PBEsol calculations performed in the unnamed code provide the shear modulus, maximum zone-centre phonon frequency without LO shift and Poisson's ratio of the 14 crystals that contain tin collected here.

```
crystal        structure  shear modulus (GPa)  max. phonon at Γ, no LO shift (cm⁻¹)  Poisson's ratio
NiAu2Sn           P4/mmm                 24.2                                 160.4           0.4229
InAuSn      half-Heusler                 16.9                                 115.3           0.3952
Cu2SiSnP4            I-4                 20.9                                 450.5           0.3946
CuAgSn      half-Heusler                 23.6                                 188.9           0.3836
CuAuSn2            P-6m2                 30.3                                 229.4           0.3520
SnO2            I4_1/amd                 50.1                                 720.6           0.3517
Ni3AuSn2          P6/mmm                 53.1                                 261.6           0.3282
Hg2GeSnAs4           I-4                 26.1                                 246.1           0.3048
ZrHfSn             P-62m                 56.4                                 221.6           0.2979
SiSn2PbO8           Cmmm                 90.3                                 756.4           0.2976
Al4SnO8             C2/m                 87.3                                 842.8           0.2782
Mg2SnTe3            Immm                 27.0                                 205.0           0.2658
KLaSn2O6          P4/mmm                 87.9                                 732.2           0.2643
Sn5PbTe6            C2/m                 29.9                                 119.2           0.2359
```

Maximum zone-centre phonon frequency without LO shift and shear modulus are positively correlated in this set: crystals whose maximum zone-centre phonon frequency without LO shift is higher mostly have a higher shear modulus. The trend does not hold for Cu2SiSnP4 and Sn5PbTe6. Although the maximum zone-centre phonon frequency without LO shift of Cu2SiSnP4, 450.5 cm⁻¹, is higher than that of Sn5PbTe6, 119.2 cm⁻¹, the shear modulus of Cu2SiSnP4 (20.9 GPa) is lower than that of Sn5PbTe6 (29.9 GPa). SnO2 and KLaSn2O6 have nearly the same maximum zone-centre phonon frequency without LO shift (720.6 cm⁻¹ and 732.2 cm⁻¹) but clearly different shear moduli (50.1 GPa and 87.9 GPa). With 842.8 cm⁻¹, Al4SnO8 has the highest maximum zone-centre phonon frequency without LO shift of all entries, whereas the maximum zone-centre phonon frequency without LO shift of InAuSn, 115.3 cm⁻¹, is the lowest.